**Crystals that contain cobalt compared by degree of spin polarisation near the Fermi level, density of states near the Fermi level and maximum atomic spin moment**

For 10 crystals that contain cobalt, the degree of spin polarisation near the Fermi level, density of states near the Fermi level and maximum atomic spin moment listed here come from calculations with WC, carried out in GPAW. Before these calculations, the crystal structures had been relaxed with a different method, PBEsol. The mean atomic mass does not come from the calculations at all but simply from the composition in the formula.

\begin{tabular}{lrrrrr}
\hline
crystal & structure & degree of spin polarisation (\%) & DOS within 0.2 eV of the Fermi level (states/eV per atom) & max. spin moment of an atom (μB) & mean atomic mass (u) \\
\hline
FeCoPt2 & Pmmm & 59.5 & 1.01 & 2.87 & 126.2 \\
InCoNi2Bi & P3m1 & 63.5 & 1.30 & 1.42 & 100.0 \\
CoAg3 & Pmm2 & 71.2 & 0.98 & 1.69 & 95.6 \\
MnCoTe2 & P-3m1 & 6.5 & 0.77 & 3.11 & 92.3 \\
Co5AuSn2 & Amm2 & 58.0 & 1.33 & 1.38 & 91.1 \\
Co3Cu5 & Im-3m & 68.0 & 1.02 & 1.31 & 61.8 \\
GaCo4Ni3 & P4/mmm & 63.7 & 1.21 & 1.53 & 60.2 \\
CoNi & R-3m & 70.4 & 1.07 & 1.63 & 58.8 \\
Mn3GaCo4 & P4/mmm & 94.0 & 0.60 & 2.75 & 58.8 \\
NaCoF3 & Cmcm & 100.0 & 0.97 & 2.61 & 27.8 \\
\hline
\end{tabular}

At one end of the range stands Co5AuSn2, whose density of states near the Fermi level of 1.33 states/eV per atom is the highest here. At the other end is Mn3GaCo4, with 0.60 states/eV per atom. In most cases, the crystals with the higher density of states near the Fermi level turn out to be the ones with the smaller maximum atomic spin moment.

Not every crystal follows suit. Although FeCoPt2 exceeds NaCoF3 in density of states near the Fermi level, with 1.01 states/eV per atom against 0.97 states/eV per atom, its maximum atomic spin moment of 2.87 μB is larger than that of NaCoF3, which is 2.61 μB. Among the 3 entries that contain nickel, the mean density of states near the Fermi level is 1.19 states/eV per atom, while for the others it is 0.95 states/eV per atom. With a density of states near the Fermi level of 1.01 states/eV per atom for FeCoPt2 and 1.02 states/eV per atom for Co3Cu5, the two crystals are nearly matched, but their maximum atomic spin moment is not, at 2.87 μB and 1.31 μB.